**Calculated mean nearest-neighbour distance and surface energy for films with (110) faces that contain aluminium**

For 8 films with (110) faces that contain aluminium we calculated the mean nearest-neighbour distance and surface energy with MACE-MPA-0 in MACE, and the table collects those values.

| crystal | crystal structure | film | mean nearest-neighbour distance (Å) | surface energy (J/m²) |
|---|---|---|---|---|
| MnAlAu2(110) | Heusler | 4.4 Å | 2.7424 | 0.8 |
| LuAlNiRe(110) | F-43m | 8.9 Å | 2.5638 | 1.2 |
| Al2NiCu(110) | P4/mmm | 4.1 Å | 2.4813 | 1.3 |
| Al2CoAg(110) | P4mm | 6.8 Å | 2.4893 | 1.0 |
| TiTaAl2(110) | Pmmm | 4.6 Å | 2.6934 | 1.7 |
| VMn2Al(110) | Heusler | 8.1 Å | 2.4337 | 2.3 |
| TiAl2Co2(110) | I4mm | 7.9 Å | 2.4220 | 1.8 |
| AlCoCuW(110) | P4mm | 7.9 Å | 2.4485 | 2.1 |

- Among these crystals, MnAlAu2(110) has the largest mean nearest-neighbour distance, 2.7424 Å, while TiAl2Co2(110) has the smallest, 2.4220 Å.
- If you sort by mean nearest-neighbour distance, the surface energy mostly goes down, so a larger mean nearest-neighbour distance tends to come with a lower surface energy.
- If you compare TiTaAl2(110) with Al2CoAg(110), it goes against the trend. TiTaAl2(110) has the larger mean nearest-neighbour distance (2.6934 Å against 2.4893 Å), and still its surface energy (1.7 J/m²) is higher than that of Al2CoAg(110) (1.0 J/m²).